## Results for crystals of space group P3m1: mean nearest-neighbour distance and density

The table lists the mean nearest-neighbour distance and density of 12 crystals of space group P3m1, calculated with PET-OMat-S+D3(BJ) in UPET 0.3.1. The mean atomic mass column was determined from the composition alone and did not depend on the calculations.

\begin{tabular}{lrrr}
\hline
crystal & mean atomic mass (u) & mean nearest-neighbour distance (Å) & density (g/cm³) \\
\hline
W4Te3Se5 & 126.08 & 2.588 & 9.7 \\
W4SeS7 & 86.56 & 2.418 & 8.0 \\
ZrHf3Se4S4 & 89.23 & 2.583 & 6.4 \\
In4TeSe2S & 97.11 & 2.682 & 5.4 \\
Cd2AsI & 106.66 & 2.685 & 5.3 \\
Ga6In2Se5S3 & 71.19 & 2.475 & 4.8 \\
Zn2PI & 72.16 & 2.406 & 4.8 \\
ZrSn4Se2S8 & 65.37 & 2.600 & 4.7 \\
AlGaTeSe & 75.82 & 2.531 & 4.6 \\
Zn2CdS3 & 56.56 & 2.358 & 4.4 \\
Ga2InP3 & 57.86 & 2.384 & 4.4 \\
ZnS & 48.72 & 2.329 & 4.2 \\
\hline
\end{tabular}

A tendency was seen for the density to be higher in crystals with a higher mean atomic mass. An exception was Cd2AsI, whose mean atomic mass of 106.66 u exceeded the 86.56 u of W4SeS7, while its density of 5.3 g/cm³ was lower than the 8.0 g/cm³ of W4SeS7. The lower density of Cd2AsI compared with W4SeS7, despite its heavier atoms, is explained by the volume per atom: 33.24 Å³ for Cd2AsI against 17.91 Å³ for W4SeS7. Averaged over the 7 crystals that contain selenium, the density was 6.2 g/cm³, whereas the average over the rest was 4.6 g/cm³. With 9.7 g/cm³, W4Te3Se5 showed the highest density of all entries. At the other end, the density of ZnS was 4.2 g/cm³.